Calculated density, formation energy and mean nearest-neighbour distance are given for 17 crystals of space group Cm. The calculations were done with PBEsol in VASP. The mean atomic mass is fixed by the formula. It is not obtained from the calculations.

| crystal | mean atomic mass (u) | density (g/cm³) | formation energy (eV/atom) | mean nearest-neighbour distance (Å) |
|---|---|---|---|---|
| AlInB4P3N3 | 26.67 | 4.00 | −0.265 | 1.7757 |
| CaNbVO6 | 31.10 | 4.02 | −2.808 | 1.8520 |
| YAl4GaN6 | 29.22 | 4.15 | −1.272 | 1.9193 |
| Al2Ga4P3N3 | 38.98 | 4.26 | −0.468 | 2.0625 |
| NaAsSe2 | 63.96 | 4.38 | −0.489 | 2.4847 |
| SnSiO3 | 38.96 | 4.88 | −2.034 | 1.7992 |
| In7As3P4 | 82.31 | 5.14 | −0.195 | 2.5656 |
| AlInB10As12 | 47.87 | 5.17 | 0.109 | 2.1017 |
| Ga3InSb2AsP | 84.18 | 5.34 | −0.168 | 2.4840 |
| Ga2Sb2As3P | 79.84 | 5.61 | −0.062 | 2.5071 |
| La3AlO6 | 53.97 | 6.28 | −3.330 | 2.0818 |
| Ga5InN6 | 45.62 | 6.32 | −0.494 | 1.9570 |
| Nb2MoSi5Ge | 54.98 | 6.37 | −0.524 | 2.6431 |
| Hf3TeSe4S | 112.33 | 7.39 | −1.285 | 2.6151 |
| Pb6Te3SeS2 | 147.42 | 8.20 | −0.437 | 3.0356 |
| Cu5AuSn4Bi2 | 117.29 | 9.78 | −0.033 | 2.6282 |
| InAg3 | 109.61 | 10.06 | 0.000 | 2.8472 |

In most cases, a higher mean atomic mass goes with a larger mean nearest-neighbour distance. Exceptions may occur. One exception is Ga3InSb2AsP compared with Nb2MoSi5Ge: Ga3InSb2AsP has the higher mean atomic mass of the two (84.18 u against 54.98 u), yet its mean nearest-neighbour distance is smaller (2.4840 Å against 2.6431 Å). The tendency is likewise broken by SnSiO3 and YAl4GaN6. For SnSiO3, a mean atomic mass of 38.96 u is obtained. For YAl4GaN6, 29.22 u is obtained. So SnSiO3 has the higher mean atomic mass. Its mean nearest-neighbour distance of 1.7992 Å is still smaller than that of YAl4GaN6 (1.9193 Å).